This table gives the work function, surface energy and mean nearest-neighbour distance of 13 films with (110) faces as calculated with PBEsol in VASP.

| crystal | crystal structure | film | work function (eV) | surface energy (J/m²) | mean nearest-neighbour distance (Å) |
|---|---|---|---|---|---|
| NaBi(110) | P4/mmm | 14.4 Å | 3.17 | 0.351 | 3.27 |
| AuSn4(110) | Ccce | 5.7 Å | 4.31 | 0.482 | 2.77 |
| CdS(110) | rock salt | 5.7 Å | 4.91 | 0.823 | 2.66 |
| MgCuSb(110) | half-Heusler | 8.7 Å | 3.90 | 0.846 | 2.61 |
| InNi(110) | CsCl type | 8.8 Å | 4.55 | 1.071 | 2.63 |
| MgNi(110) | CsCl type | 10.6 Å | 4.09 | 1.354 | 2.56 |
| CeS(110) | rock salt | 5.9 Å | 2.51 | 1.391 | 2.74 |
| TaAs2(110) | C2/m | 9.3 Å | 5.08 | 1.585 | 2.59 |
| Ti2AlGa(110) | Pmmm | 4.6 Å | 4.40 | 1.889 | 2.71 |
| FeSi(110) | CsCl type | 9.7 Å | 5.03 | 2.044 | 2.33 |
| TiAlNiRu(110) | P4mm | 8.6 Å | 4.59 | 2.105 | 2.49 |
| Ni2Pt(110) | I4/mmm | 3.7 Å | 5.44 | 2.427 | 2.39 |
| V2FeRu(110) | P4/mmm | 6.2 Å | 4.73 | 2.732 | 2.43 |

As a rule, where the mean nearest-neighbour distance is larger, the surface energy is lower. The tendency does not hold for CeS(110) compared with MgCuSb(110). With 2.74 Å its mean nearest-neighbour distance is larger than the 2.61 Å of MgCuSb(110), while its surface energy of 1.391 J/m² is higher than 0.846 J/m². The mean nearest-neighbour distance spans from 2.33 Å for FeSi(110) to 3.27 Å for NaBi(110).